Calculated values of volume per atom, formation energy and density follow for 9 crystals that contain antimony. Method: PBE. Program: VASP. Unlike the other columns, mean atomic mass follows from the formula alone.

| crystal | volume per atom (Å³) | formation energy (eV/atom) | density (g/cm³) | mean atomic mass (u) |
|---|---|---|---|---|
| Pt3Sb (I4/mmm) | 17.208 | -0.1873 | 17.1 | 177 |
| Ga2B2SbN3 (Amm2) | 22.867 | -0.0103 | 2.9 | 41 |
| Al2SbP (Pmn2_1) | 25.088 | -0.3479 | 3.4 | 52 |
| AlSb2P3 (P-6m2) | 25.445 | 0.1309 | 4.0 | 61 |
| Ga5Sb2As3 (R3m) | 26.253 | -0.2400 | 5.2 | 82 |
| Al2InSbAs2 (Cm) | 27.501 | -0.3000 | 4.4 | 73 |
| Al2Ga2Sb3As (Fmm2) | 28.390 | -0.2113 | 4.6 | 79 |
| SrHfSb6 (Cm) | 29.087 | -0.1813 | 7.1 | 125 |
| Al5GaSb6 (Pmm2) | 30.218 | -0.1640 | 4.3 | 78 |

There is no clear relation between the formation energy and the density in this table. With PBE, calculated volumes usually come out slightly large, which makes the densities slightly low. A calculated crystal is not necessarily one that can be made, and some of those here exist only on paper.